Computed volume per atom and density for a set of crystals that contain cobalt

The table lists the volume per atom and density of 11 crystals that contain cobalt, which I calculated with PBE in VASP 6.6.1. I list the mean atomic mass for reference. It comes from the formula, not from the calculations.

| crystal | mean atomic mass (u) | volume per atom (Å³) | density (g/cm³) |
|---|---|---|---|
| Co2Sn (P4_2/mmc) | 79 | 20.45 | 6.4 |
| CdCo2 (cubic Laves) | 77 | 13.87 | 9.2 |
| GaCo (Fd-3m) | 64 | 12.63 | 8.5 |
| Al4CoRu3 (Im-3m) | 59 | 13.14 | 7.4 |
| V2Co (cubic Laves) | 54 | 12.66 | 7.0 |
| Co2Si (Pnma) | 49 | 10.60 | 7.6 |
| Co3Si2 (P-3m1) | 47 | 11.60 | 6.7 |
| CoSi (P1) | 44 | 10.87 | 6.6 |
| AlCo (P4/mmm) | 43 | 11.60 | 6.2 |
| CoC (P4/mmm) | 35 | 7.68 | 7.7 |
| CoC (rock salt) | 35 | 7.99 | 7.4 |

The mean atomic mass and the volume per atom tend to go together: a higher mean atomic mass mostly comes with a larger volume per atom. Compared with AlCo, Co2Si has a higher mean atomic mass (49 u against 43 u) and still a volume per atom that is smaller (10.60 Å³ against 11.60 Å³). The largest volume per atom I found is that of Co2Sn (20.45 Å³). The smallest volume per atom is that of CoC (P4/mmm) (7.68 Å³).